**Calculated lattice parameter c and heat capacity at 300 K for crystals of space group P4_2/mnm**

The following table collects the lattice parameter c and heat capacity at 300 K for 8 crystals of space group P4_2/mnm. Every entry comes from a calculation with PET-OMAD-S in UPET.

```
crystal  c (Å)  isobaric heat capacity at 300 K (J/(K·mol of atoms))
BeO       2.69                                                    13
AlN       3.11                                                    16
GaN       3.18                                                    18
MgO       3.29                                                    18
CdO       3.68                                                    21
GaP       3.85                                                    22
AlAs      4.03                                                    22
InP       4.16                                                    23
```

Comparing the columns, crystals with a higher heat capacity at 300 K mostly have a larger lattice parameter c as well. The heat capacity at 300 K ranges from 13 J/(K·mol of atoms) for BeO up to 23 J/(K·mol of atoms) for InP.